Using LDA in GPAW, we computed the formation energy, volume per atom and density of 18 crystals that contain carbon. The table summarizes what came out.

```
crystal,structure,formation energy (eV/atom),volume per atom (Å³),density (g/cm³)
ScZnGaC2,P-4m2,0.54,13.206,5.132
ZrC,rock salt,-0.96,12.416,6.903
GeSn2C,Pmn2_1,0.55,20.683,6.464
Ti2MoSiC2,P-6m2,-0.72,11.425,5.906
CaC2,C2/c,0.09,14.956,2.372
Si4Ge3Sn2C3,P3m1,0.40,16.634,5.022
TiMoC2,P-3m1,-0.23,10.236,6.807
HfNb3CN3,Pm-3m,-1.43,10.581,10.030
ScGaCuC2,P-4m2,0.60,12.733,5.275
SiPbC2,P-6m2,1.57,17.339,6.208
GeSn5C4,Imm2,0.78,17.328,6.844
SiPb2C,P-4m2,1.09,23.007,8.201
SnC,P6_3/mmc,1.33,19.551,5.551
Si4GeC,C222_1,0.11,16.078,3.391
Ta3WC4,C2/c,-0.49,10.543,15.253
Ta3NbC4,Pm-3m,-0.69,10.734,13.223
GeSiC2,Cm,0.07,10.925,4.740
Zr2Cr2SiC3,P3m1,-0.34,11.482,6.337
```

Sorting by formation energy and by volume per atom gives broadly similar orders, since crystals with a higher formation energy tend to have a larger volume per atom. TiMoC2 and ZrC go against this tendency. The formation energy of TiMoC2 (−0.23 eV/atom) is higher than that of ZrC (−0.96 eV/atom), yet its volume per atom (10.236 Å³) is smaller than the volume per atom of ZrC (12.416 Å³). The largest volume per atom in the table belongs to SiPb2C, and the smallest volume per atom belongs to TiMoC2. Group the rows into the 4 crystals that contain tin and the rest. The first group has a mean volume per atom of 18.549 Å³, the second a mean of 13.261 Å³. With almost equal formation energy, 0.54 eV/atom for ScZnGaC2 and 0.55 eV/atom for GeSn2C, the two crystals still differ clearly in volume per atom, at 13.206 Å³ and 20.683 Å³.

LDA usually gives volumes slightly smaller than measured, and so densities slightly too high.